Maximum atomic spin moment, density of states near the Fermi level and work function of films with (001) faces

The table below lists the maximum atomic spin moment, density of states near the Fermi level and work function of 11 films with (001) faces, calculated with PBEsol in VASP.

| crystal | crystal structure | film | max. spin moment of an atom (μB) | DOS within 0.2 eV of the Fermi level (states/eV per atom) | work function (eV) |
|---|---|---|---|---|---|
| Ni2Pd(001) | C2/c | 6.3 Å | 0.8 | 1.8 | 5.2 |
| GdZr2P3(001) | – | 8 Å, Zr at the surface | 6.8 | 0.4 | 4.0 |
| Co3Ni2Pt(001) | – | 10 Å, Co at the surface | 1.9 | 1.3 | 4.8 |
| MgMnS2(001) | – | 10 Å, Mn at the surface | 4.3 | 0.1 | 4.2 |
| Co2C(001) | Pnnm | 7.1 Å | 1.1 | 1.1 | 5.1 |
| Fe2CoNi(001) | Cmcm | 6.1 Å | 2.8 | 0.9 | 4.9 |
| NiPd(001) | C2/m | 17.3 Å | 0.8 | 1.5 | 5.0 |
| CoPt(001) | Pmma | 13.7 Å | 1.9 | 1.2 | 5.4 |
| FeB4(001) | Pnnm | 6.0 Å | 0.7 | 0.3 | 5.4 |
| FeTe2(001) | Pnnm | 7.7 Å | 1.9 | 0.5 | 4.6 |
| FeCoMoB4(001) | – | 12 Å, Co at the surface | 0.8 | 0.6 | 5.2 |

In most cases, the crystal with the larger maximum atomic spin moment has the smaller work function. Against the tendency, the work function of CoPt(001) is larger than that of NiPd(001) (5.4 eV against 5.0 eV), even though CoPt(001) has the larger maximum atomic spin moment (1.9 μB against 0.8 μB).